The change in volume per atom and maximum gap near the Fermi level of tantalum-doped crystals

Calculations with PBEsol, carried out in the unnamed code, provide the change in volume per atom and maximum gap near the Fermi level of the 13 tantalum-doped crystals listed in the table below.

```json
[
  {"crystal": "Ge2SnO6", "crystal structure": "C2", "defect": "Ta-doped, cell of 36 atoms", "change in volume (%)": 2.70, "max. gap near the Fermi level (eV)": 2.65},
  {"crystal": "ZrHfO4", "crystal structure": "I-4m2", "defect": "Ta-doped, cell of 30 atoms", "change in volume (%)": -0.76, "max. gap near the Fermi level (eV)": 3.94},
  {"crystal": "CaTiO3", "crystal structure": "Pnma", "defect": "Ta-doped, cell of 40 atoms", "change in volume (%)": 1.33, "max. gap near the Fermi level (eV)": 2.61},
  {"crystal": "PbTiO3", "crystal structure": "P4mm", "defect": "Ta-doped, cell of 40 atoms", "change in volume (%)": 0.08, "max. gap near the Fermi level (eV)": 1.91},
  {"crystal": "MgZr2PbS6", "crystal structure": "Pmm2", "defect": "Ta-doped, cell of 30 atoms", "change in volume (%)": -1.09, "max. gap near the Fermi level (eV)": 1.23},
  {"crystal": "Sr2ZnMoO6", "crystal structure": "I4/m", "defect": "Ta-doped, cell of 40 atoms", "change in volume (%)": 0.37, "max. gap near the Fermi level (eV)": 2.14},
  {"crystal": "Bi2SeO2", "crystal structure": "I4/mmm", "defect": "Ta-doped, cell of 25 atoms", "change in volume (%)": 3.74, "max. gap near the Fermi level (eV)": 0.91},
  {"crystal": "LaNbO4", "crystal structure": "I4_1/a", "defect": "Ta-doped, cell of 48 atoms", "change in volume (%)": 0.00, "max. gap near the Fermi level (eV)": 4.15},
  {"crystal": "SnS2", "crystal structure": "I4_1/amd", "defect": "Ta-doped, cell of 24 atoms", "change in volume (%)": -0.57, "max. gap near the Fermi level (eV)": 0.45},
  {"crystal": "LiNbO3", "crystal structure": "R-3", "defect": "Ta-doped, cell of 40 atoms", "change in volume (%)": 0.08, "max. gap near the Fermi level (eV)": 3.98},
  {"crystal": "NbVO5", "crystal structure": "Cm", "defect": "Ta-doped, cell of 28 atoms", "change in volume (%)": -0.26, "max. gap near the Fermi level (eV)": 1.67},
  {"crystal": "TiSi2O6", "crystal structure": "C222", "defect": "Ta-doped, cell of 36 atoms", "change in volume (%)": 0.80, "max. gap near the Fermi level (eV)": 3.41},
  {"crystal": "GaP", "crystal structure": "zinc blende", "defect": "Ta-doped, cell of 32 atoms", "change in volume (%)": 0.98, "max. gap near the Fermi level (eV)": 0.74}
]
```

Within this table, the change in volume per atom and the maximum gap near the Fermi level show no clear relation to each other. Among these crystals, the maximum gap near the Fermi level is largest for Ta-doped LaNbO4 (4.15 eV) and smallest for Ta-doped SnS2 (0.45 eV). Averaged over the 10 crystals that contain oxygen, the maximum gap near the Fermi level is 2.74 eV. For the others, the mean is 0.81 eV.